# Computed ionisation energy, surface energy and minimum direct gap for a set of films with (100) faces

Calculations with LDA in GPAW provide the ionisation energy, surface energy and minimum direct gap of 12 films with (100) faces, which are set out in the table below.

```
crystal          crystal structure    film  ionisation energy (eV)  surface energy (J/m²)  minimum direct gap (eV)
CO2(100)                  P4_12_12   6.0 Å                   8.843                  −0.10                    4.606
LiAgS(100)                    Cmcm   9.0 Å                   5.405                   0.44                    2.126
Ag2HgSiTe4(100)              I-42m  15.5 Å                   5.556                   0.51                    0.747
Ga2InAs3(100)                 Imm2   4.1 Å                   5.356                   0.61                    1.630
Al2InAs3(100)                I-4m2   4.1 Å                   5.508                   0.68                    1.725
In3As2P(100)                    C2  12.6 Å                   5.114                   0.71                    0.667
Al3As2P(100)                 I-4m2   3.9 Å                   5.869                   0.80                    2.083
Au4S3O3(100)                    C2  12.9 Å                   6.055                   1.23                    0.295
SnSiO4(100)                P-42_1m   8.9 Å                   7.900                   1.37                    1.952
InHO2(100)                  Pmn2_1   4.9 Å                   6.349                   1.58                    1.556
ZrO2(100)                 P4_2/nmc   8.9 Å                   5.418                   1.75                    3.128
HfO2(100)                 P4_2/nmc   8.8 Å                   5.369                   1.85                    3.256
```

- Within this set, HfO2(100) has the highest surface energy, at 1.85 J/m², whereas CO2(100) has the lowest surface energy, at −0.10 J/m².
- The ionisation energy offers little guidance as to the surface energy here, since the two show no clear connection across the table.
- Taken as a group, the 6 crystals that contain oxygen show a mean surface energy of 1.28 J/m², compared with 0.62 J/m² for the others.